The ionisation energy, minimum direct gap and electron affinity of films with (11-20) faces

Calculations with PBE0@PBE in GPAW 26.7.0 gave the ionisation energy, minimum direct gap and electron affinity of 8 films with (11-20) faces. These values are collected in the table. The geometries were not relaxed in these runs. They had been relaxed with PBE before.

```json
[
  {"crystal": "GaAlSb2(11-20)", "crystal structure": "P3m1", "film": "11.0 Å", "ionisation energy (eV)": 5.47, "minimum direct gap (eV)": 2.160, "electron affinity (eV)": 3.43},
  {"crystal": "ZnCdTe2(11-20)", "crystal structure": "R3m", "film": "9.0 Å", "ionisation energy (eV)": 6.13, "minimum direct gap (eV)": 2.932, "electron affinity (eV)": 3.20},
  {"crystal": "Cd2TeSe(11-20)", "crystal structure": "P3m1", "film": "6.8 Å", "ionisation energy (eV)": 6.49, "minimum direct gap (eV)": 3.046, "electron affinity (eV)": 3.44},
  {"crystal": "CdHgS2(11-20)", "crystal structure": "R3m", "film": "4.2 Å", "ionisation energy (eV)": 6.79, "minimum direct gap (eV)": 3.176, "electron affinity (eV)": 3.61},
  {"crystal": "CdPbSeS(11-20)", "crystal structure": "R3m", "film": "10.6 Å", "ionisation energy (eV)": 6.15, "minimum direct gap (eV)": 3.203, "electron affinity (eV)": 3.11},
  {"crystal": "MgZnCdTe3(11-20)", "crystal structure": "P3m1", "film": "4.5 Å", "ionisation energy (eV)": 6.50, "minimum direct gap (eV)": 3.763, "electron affinity (eV)": 2.74},
  {"crystal": "MgSiN2(11-20)", "crystal structure": "P3m1", "film": "6.2 Å", "ionisation energy (eV)": 6.28, "minimum direct gap (eV)": 3.859, "electron affinity (eV)": 2.42},
  {"crystal": "NaHClF(11-20)", "crystal structure": "R3m", "film": "8.1 Å", "ionisation energy (eV)": 8.71, "minimum direct gap (eV)": 7.053, "electron affinity (eV)": 1.66}
]
```

The minimum direct gap tends to fall as the electron affinity rises. It is mostly smaller where the electron affinity is larger. CdHgS2(11-20) and GaAlSb2(11-20) break the tendency. With 3.61 eV, the electron affinity of CdHgS2(11-20) is larger than the 3.43 eV of GaAlSb2(11-20). Its minimum direct gap, 3.176 eV, is larger than the 2.160 eV of GaAlSb2(11-20). In minimum direct gap, NaHClF(11-20) leads the table with 7.053 eV. GaAlSb2(11-20) comes last with 2.160 eV.